Band gaps across crystals of space group R-3, calculated values

I ran r2SCAN calculations in the unnamed plane-wave code for 10 crystals of space group R-3 and collected their band gaps in the table below. Structural relaxation was done separately, with PBEsol, before the calculations reported here. I derived the mean atomic mass from each formula. It is not an output of the calculations.

```
crystal	band gap (eV)	mean atomic mass (u)
Al2O3	6.78	20.4
TiNiO3	2.04	30.9
TiCoO3	0.71	31.0
CdTiO3	3.55	41.7
TaV6N7	0.00	41.8
GaInS3	1.11	56.1
TiAlBi2O6	0.00	58.9
TaNb6N7	0.00	59.7
TaW6N7	0.00	98.7
Pt2Bi3Sb	0.00	189.8
```

Mean band gap: 2.62 eV for the 5 crystals that contain oxygen, 0.22 eV for the others. In general, a larger band gap goes with a lower mean atomic mass in this set, with some exceptions. An example against the trend: CdTiO3 has a larger band gap than TiNiO3, 3.55 eV compared with 2.04 eV, and still a higher mean atomic mass, 41.7 u compared with 30.9 u.